Let's look at 11 crystals of four elements. We use the unnamed code with PBEsol to calculate their basal-plane product of resistivity and mean free path and elastic constant C11, and the table sums them up. Keep in mind that calculations like these cannot show whether every one of these crystals can be made. Some exist only on paper.

```
crystal   structure  basal-plane product of resistivity and mean free path (×10⁻¹⁶ Ω m²)  C11 (GPa)
TiTaMoP3       P3m1                                                                37.52     268.10
ZrHfCN         P3m1                                                                21.48     478.14
TaAlCN         P3m1                                                                15.56     337.08
TiNbMoC2        R3m                                                                14.65     471.32
ZrHfAsC      P4/mmm                                                                12.78     308.02
Ta2NbCN2      P-6m2                                                                10.46     606.87
RuMoSiC        P3m1                                                                 8.27     347.13
ZrTaCN       P4/mmm                                                                 7.86     504.74
Ti2MoCN2       I4mm                                                                 5.59     512.91
HfTiNbN3       I4mm                                                                 5.35     524.51
Nb2VCN2        I4mm                                                                 4.73     545.46
```

Ta2NbCN2 has the highest elastic constant C11 in the table, 606.87 GPa, and TiTaMoP3 has the lowest, 268.10 GPa. Elastic constant C11 and basal-plane product of resistivity and mean free path tend to pull in opposite directions here: a higher elastic constant C11 usually comes with a smaller basal-plane product of resistivity and mean free path. ZrHfCN breaks this: its elastic constant C11 is 478.14 GPa against 308.02 GPa for ZrHfAsC, so it has the higher elastic constant C11, yet its basal-plane product of resistivity and mean free path of 21.48 ×10⁻¹⁶ Ω m² is larger than the 12.78 ×10⁻¹⁶ Ω m² of ZrHfAsC. The same thing happens with Ta2NbCN2 and Ti2MoCN2. Going from Ti2MoCN2 to Ta2NbCN2, the elastic constant C11 rises from 512.91 GPa to 606.87 GPa, and still the basal-plane product of resistivity and mean free path of Ta2NbCN2, at 10.46 ×10⁻¹⁶ Ω m², is larger than the 5.59 ×10⁻¹⁶ Ω m² of Ti2MoCN2. Averaging the elastic constant C11 over the 7 crystals that contain nitrogen gives 501.39 GPa. Over the remaining crystals it gives 348.64 GPa.